The following table gives calculated values of maximum gap near the Fermi level and distance to the site's neighbours for 10 point defects in crystals that contain arsenic. The calculations were carried out in VASP 6.6.1 at the PBEsol level.

| crystal | crystal structure | defect | max. gap near the Fermi level (eV) | mean distance to neighbours (Å) |
|---|---|---|---|---|
| Mg2AsBr | R3m | 14.3% S | 0.22 | 2.473 |
| Ga2InSb2As | I-4m2 | Hf-doped, cell of 30 atoms | 0.22 | 2.754 |
| Al4Sb2AsP | R3m | Zn-doped, cell of 32 atoms | 0.63 | 2.460 |
| AlInAsP | Pmn2_1 | 25% Sn | 0.69 | 2.625 |
| Al2InAs3 | C222 | Ge-doped, cell of 24 atoms | 0.76 | 2.505 |
| LiBeAs | P4/nmm | Se-doped, cell of 24 atoms | 0.87 | 2.438 |
| Ga2AsP | P-4m2 | 6.25% Si, +1% biaxial strain in the (001) plane | 0.89 | 2.349 |
| ZnSiAs2 | I-42d | Al-doped, cell of 32 atoms | 1.08 | 2.438 |
| AlAs | zinc blende | Be-doped, cell of 32 atoms | 1.29 | 2.276 |
| Al2GaAs3 | Imm2 | P-doped, cell of 30 atoms | 1.34 | 2.384 |

- On the whole, the maximum gap near the Fermi level is smaller where the distance to the site's neighbours is larger, even if not every pair of crystals follows this pattern.
- One pair that departs from this trend is AlInAsP with 25% Sn and Mg2AsBr with 14.3% S. Although the distance to the site's neighbours of AlInAsP with 25% Sn is larger (2.625 Å compared with 2.473 Å), its maximum gap near the Fermi level of 0.69 eV is larger than the 0.22 eV found for Mg2AsBr with 14.3% S.
- The mean distance to the site's neighbours amounts to 2.628 Å among the 3 crystals that contain indium and to 2.403 Å among the remaining ones.
- Of all the crystals listed, Hf-doped Ga2InSb2As shows the largest distance to the site's neighbours (2.754 Å) and Be-doped AlAs the smallest (2.276 Å).